## Worked example: surface energy and mean nearest-neighbour distance of films that contain oxygen

The surface energy and mean nearest-neighbour distance of 12 films that contain oxygen were calculated with SevenNet-0. The program was SevenNet. The results are in the table.

| crystal | crystal structure | film | surface energy (J/m²) | mean nearest-neighbour distance (Å) |
|---|---|---|---|---|
| MgZn3O4(010) | Amm2 | 11.9 Å | 2.4 | 1.95 |
| HfO2(010) | P2_1/c | 7.7 Å | 2.3 | 2.02 |
| Mg3Zn2O5(100) | C2/m | 13.1 Å | 2.2 | 2.04 |
| Al2O3(11-20) | R-3c | 9.6 Å | 1.8 | 1.84 |
| SnO2(001) | Pbcn | 10.5 Å | 1.3 | 2.05 |
| ZrTiO4(100) | C2/m | 15.2 Å | 1.0 | 1.98 |
| TiO2(001) | I4_1/amd | 12.0 Å | 1.0 | 1.95 |
| Mg4ZnO5(010) | Immm | 8.4 Å | 0.8 | 2.11 |
| La2BiO2(101) | I4/mmm | 3.9 Å | 0.6 | 2.45 |
| GaCuO2(10-10) | P6_3/mmc | 10.5 Å | 0.6 | 1.89 |
| CdO(001) | rock salt | 7.1 Å | 0.5 | 2.38 |
| NbGaO4(100) | I-4m2 | 3.8 Å | 0.4 | 1.90 |

There is no clear connection between the surface energy and the mean nearest-neighbour distance in these data. Take the 3 crystals that contain zinc. Their surface energy is 1.8 J/m² on average. The remaining crystals average 1.1 J/m². MgZn3O4(010) has the highest surface energy in the table, 2.4 J/m². The lowest surface energy belongs to NbGaO4(100), with 0.4 J/m².